**Surface energy and mean nearest-neighbour distance in a set of films with (10-10) faces that contain palladium**

The table below lists surface energy and mean nearest-neighbour distance for 13 films with (10-10) faces that contain palladium, calculated with MACE-MPA-0 in MACE.

```
crystal          crystal structure    film  surface energy (J/m²)  mean nearest-neighbour distance (Å)
NiPdSi(10-10)                P-62m   5.3 Å                  1.651                                 2.34
Ni2Pd(10-10)             CdI2 type  11.4 Å                  1.825                                 2.47
Co2Pd(10-10)             CdI2 type   9.1 Å                  1.853                                 2.44
Pd6SiGe2(10-10)              P-62m   5.8 Å                  1.245                                 2.50
NiPd(10-10)                  P-3m1   6.9 Å                  1.462                                 2.49
Pd2Te3(10-10)                  R-3   8.1 Å                  0.425                                 2.64
Pd2Si(10-10)                 P-62m   5.7 Å                  1.404                                 2.42
CuPd3Sn4(10-10)              P-3m1   3.6 Å                  0.680                                 2.64
PdSb(10-10)              NiAs type  14.3 Å                  0.576                                 2.74
CoPd(10-10)                   R-3m   4.6 Å                  1.640                                 2.45
MnPdGe(10-10)                P-62m   4.1 Å                  1.166                                 2.59
LaZnPd2(10-10)            P6_3/mmc   3.8 Å                  1.221                                 2.63
FePd(10-10)                   R-3m   3.9 Å                  1.626                                 2.53
```

Crystals with a larger mean nearest-neighbour distance tend to have a lower surface energy, though not in every case. Compare Ni2Pd(10-10) and Pd2Si(10-10): mean nearest-neighbour distance 2.47 Å and 2.42 Å, surface energy 1.825 J/m² and 1.404 J/m². Here the crystal with the larger mean nearest-neighbour distance has the higher surface energy, against the trend. Of all entries, PdSb(10-10) shows the largest mean nearest-neighbour distance (2.74 Å) and NiPdSi(10-10) the smallest (2.34 Å). The mean nearest-neighbour distance hardly separates Pd2Te3(10-10) (2.64 Å) from LaZnPd2(10-10) (2.63 Å), while the surface energy does: 0.425 J/m² compared with 1.221 J/m².